**Crystals that contain aluminium and their calculated Fermi velocity and density**

The table lists the Fermi velocity and density of 10 crystals that contain aluminium. All values were calculated with LAK in VASP.

```
crystal     structure  mean Fermi velocity (×10⁵ m/s)  density (g/cm³)
Al2Pd    antifluorite                            11.1            5.046
AlCu             R-3m                             8.8            5.475
AlNiCu2         F-43m                             8.1            7.253
AlAs        rock salt                             7.4            4.592
AlSnTe2        P4/mmm                             6.5            5.443
AlRu        CsCl type                             5.7            7.851
AlC          P6_3/mmc                             5.2            2.837
TiAl2Ni        P4/mmm                             4.2            4.695
AlNi2          I4/mmm                             3.9            6.833
AlCoCu   half-Heusler                             3.1            5.794
```

Knowing the density of a crystal here says little about its Fermi velocity.